Here we summarize PBE calculations in GPAW of the net spin moments per atom for 13 crystals that contain selenium. All calculations start from structures relaxed with rev-vdW-DF2. Note that the mean atomic mass comes from the formula alone, not from the calculations.

| crystal | structure | net moment per atom (μB) | mean atomic mass (u) |
|---|---|---|---|
| ZnFeSe2 | P-4m2 | 0.985 | 69.79 |
| MoSe2 | Pa-3 | 0.650 | 84.63 |
| MnGeP2Se6 | C2 | 0.500 | 66.33 |
| VTeSe | P-6m2 | 0.284 | 85.84 |
| NbFeTe2Se2 | P2/m | 0.173 | 93.65 |
| ReSnSe4 | P-3m1 | 0.154 | 103.47 |
| VMoSe4 | P-6m2 | 0.150 | 77.13 |
| VWTe3Se | P3m1 | 0.139 | 116.09 |
| VWTe2Se2 | P-6m2 | 0.131 | 107.99 |
| VPt3Se7S | P3m1 | 0.115 | 101.75 |
| Ti2VMoSe8 | P2/m | 0.083 | 72.87 |
| Mn4Te3Se | P4mm | 0.000 | 85.19 |
| Mn2P2Se3S3 | R3 | 0.000 | 50.49 |

Sorting the crystals by mean atomic mass does not put them in any recognizable order of net spin moment per atom. With almost equal mean atomic mass (84.63 u for MoSe2, 85.19 u for Mn4Te3Se), these two still differ clearly in net spin moment per atom: 0.650 μB against 0.000 μB.

Keep in mind that such calculations say nothing about whether every one of these crystals can be made, and some are known only from theory.